The density of states near the Fermi level and Fermi velocity of crystals that contain molybdenum

Using FLEUR with WC, the density of states near the Fermi level and Fermi velocity were calculated for 19 crystals that contain molybdenum, and the results are gathered in the table. Before these calculations, all structures were relaxed with PBEsol. Unlike the other columns, the mean atomic mass comes from the formula alone rather than from the calculations.

| crystal | structure | mean atomic mass (u) | DOS within 0.2 eV of the Fermi level (states/eV per atom) | mean Fermi velocity (×10⁵ m/s) |
|---|---|---|---|---|
| MoGe | WC type | 84 | 0.377 | 4.2 |
| TaWMo2 | Cmm2 | 139 | 0.435 | 7.1 |
| KMoSO | R3m | 46 | 0.445 | 4.4 |
| WMoC | P3m1 | 97 | 0.464 | 6.6 |
| WMoC | R3m | 97 | 0.487 | 5.8 |
| W3Mo | P2/m | 162 | 0.496 | 7.4 |
| W2Mo | I4/mmm | 155 | 0.521 | 7.3 |
| ZrMoN2 | P-6m2 | 54 | 0.527 | 2.6 |
| ZrMoN2 | R-3m | 54 | 0.533 | 4.8 |
| TaNbMo2 | Cmm2 | 116 | 0.640 | 6.2 |
| WMoN2 | P3m1 | 77 | 0.646 | 3.7 |
| Ti2RuMo | P4/mmm | 73 | 0.736 | 5.3 |
| InFeCuMo | P4mm | 83 | 0.800 | 2.9 |
| TiNbMo2 | Imm2 | 83 | 0.841 | 4.4 |
| TaMo | R-3m | 138 | 0.924 | 5.8 |
| Ti2CoMo | P4/mmm | 63 | 0.978 | 2.8 |
| ScVMo2 | P2/m | 72 | 1.007 | 3.8 |
| WMoSi | R3m | 103 | 1.048 | 3.8 |
| RhMo2 | fluorite | 98 | 1.124 | 3.7 |

Among these crystals, W3Mo has the highest Fermi velocity at 7.4 ×10⁵ m/s, while ZrMoN2 (P-6m2) has the lowest at 2.6 ×10⁵ m/s. Looking down the table, the crystals with a higher Fermi velocity mostly show a higher mean atomic mass as well. Still, there are departures from the trend, such as Ti2RuMo and RhMo2. Here Ti2RuMo has the higher Fermi velocity, at 5.3 ×10⁵ m/s against 3.7 ×10⁵ m/s, while its mean atomic mass is lower, at 73 u against 98 u. On average, the Fermi velocity comes to 6.4 ×10⁵ m/s for the 3 crystals that contain tantalum and to 4.6 ×10⁵ m/s for the others.